Below are the Young's modulus and band gap of 8 crystals that contain sodium, all calculated with PBE in VASP.

| crystal | structure | Young's modulus (GPa) | band gap (eV) |
|---|---|---|---|
| NaC | Immm | 38.9 | 3.494 |
| Na3In | Fm-3m | 12.8 | 0.000 |
| NaI | rock salt | 21.8 | 3.571 |
| Na2LiSn | P6_3/mmc | 19.7 | 0.000 |
| Na3I2Cl | P-3m1 | 23.9 | 3.291 |
| Na4Cl3F | Pm-3m | 39.8 | 4.946 |
| NaBiF4 | R-3m | 58.8 | 4.471 |
| Na3CuBr4 | P-43m | 9.9 | 1.731 |

Where the Young's modulus is higher, the band gap tends to be larger too. Compare Na2LiSn with Na3CuBr4. The Young's modulus of Na2LiSn is higher (19.7 GPa against 9.9 GPa), and still its band gap of 0.000 eV is smaller than that of Na3CuBr4, which is 1.731 eV.